## Calculated density, volume per atom and minimum direct gap of crystals that contain carbon

For 10 crystals that contain carbon we compute the density, volume per atom and minimum direct gap with rev-vdW-DF2, using CP2K, and collect the results in the table below. The column of mean atomic masses follows from the formulas and owes nothing to the calculations.

| crystal | density (g/cm³) | volume per atom (Å³) | minimum direct gap (eV) | mean atomic mass (u) |
|---|---|---|---|---|
| SrP2C (R-3m) | 2.2 | 30.5 | 0.9 | 40.39 |
| CdCN2 (R-3m) | 4.7 | 13.5 | 2.3 | 38.11 |
| HfSiC2 (R3m) | 7.3 | 13.2 | 1.3 | 57.65 |
| SnC3 (P-4m2) | 6.1 | 10.5 | 0.6 | 38.69 |
| GeC3 (P-4m2) | 5.2 | 8.7 | 1.5 | 27.17 |
| TiSiC2 (R3m) | 3.5 | 11.8 | 1.4 | 24.99 |
| SiC (P6_3mc) | 3.2 | 10.4 | 3.4 | 20.05 |
| ZrSiC2 (P3m1) | 4.4 | 13.4 | 1.1 | 35.83 |
| Si5GeC4 (I-4) | 3.5 | 12.2 | 1.1 | 26.11 |
| SiPbC2 (P-6m2) | 5.7 | 18.8 | 0.5 | 64.83 |

As a rule, though not without exception, the crystals with the larger volume per atom also show the higher mean atomic mass. One exception concerns CdCN2 and HfSiC2: CdCN2 has the larger volume per atom, 13.5 Å³ compared with 13.2 Å³, but its mean atomic mass, 38.11 u, is lower than the 57.65 u of HfSiC2.